The following data cover 10 crystals that contain oxygen. Their maximum atomic spin moment and degree of spin polarisation near the Fermi level were calculated with PBE, using SIESTA 5.4.2. Each structure had first been relaxed with PBEsol.

<table>
<tr><th>crystal</th><th>structure</th><th>max. spin moment of an atom (μB)</th><th>degree of spin polarisation (%)</th></tr>
<tr><td>Li2FeCoO4</td><td>P2/m</td><td>3.816</td><td>6</td></tr>
<tr><td>Mn2CoO3</td><td>Immm</td><td>4.171</td><td>9</td></tr>
<tr><td>SrCdRuO4</td><td>I4mm</td><td>0.140</td><td>11</td></tr>
<tr><td>LaRu2BiO6</td><td>R32</td><td>0.584</td><td>44</td></tr>
<tr><td>LaYFe2O6</td><td>I-42m</td><td>2.704</td><td>61</td></tr>
<tr><td>LaRu2SbO6</td><td>R32</td><td>0.717</td><td>65</td></tr>
<tr><td>VSeO</td><td>Cmmm</td><td>1.419</td><td>84</td></tr>
<tr><td>TaCrO4</td><td>Cmmm</td><td>2.732</td><td>99</td></tr>
<tr><td>Sr2CoWO6</td><td>Fm-3m</td><td>2.615</td><td>99</td></tr>
<tr><td>LaTi2RuO6</td><td>Cm</td><td>2.635</td><td>100</td></tr>
</table>

The highest degree of spin polarisation near the Fermi level in the table belongs to LaTi2RuO6, at 100 %, and the lowest to Li2FeCoO4, at 6 %. There is no evident connection here between maximum atomic spin moment and degree of spin polarisation near the Fermi level.